The table lists lattice parameter c and density for 8 crystals of space group Pmn2_1 that contain nitrogen, calculated with PBE in VASP. The column of mean atomic mass needs no calculation, since the formula fixes it.

```
crystal    mean atomic mass (u)  c (Å)  density (g/cm³)
ScAlN2                    24.99   4.89            3.394
Li2AlCuN2                 22.07   4.76            3.823
Li2AlAgN2                 29.46   4.84            4.555
InAlN2                    42.45   5.34            5.391
Ga2AsN                    57.09   5.89            5.575
In2AsN                    79.64   6.38            6.064
Li2AlAuN2                 44.31   5.09            6.103
VW2N3                     76.77   4.92           12.965
```

In2AsN shows the largest lattice parameter c here (6.38 Å), while Li2AlCuN2 shows the smallest (4.76 Å). Where the mean atomic mass is higher, the lattice parameter c is usually larger too. Compared with InAlN2, VW2N3 has a higher mean atomic mass (76.77 u, 42.45 u) and still a smaller lattice parameter c (4.92 Å, 5.34 Å). The lattice parameter c grows steadily down the group (Li2AlCuN2 4.76 Å, Li2AlAgN2 4.84 Å, Li2AlAuN2 5.09 Å).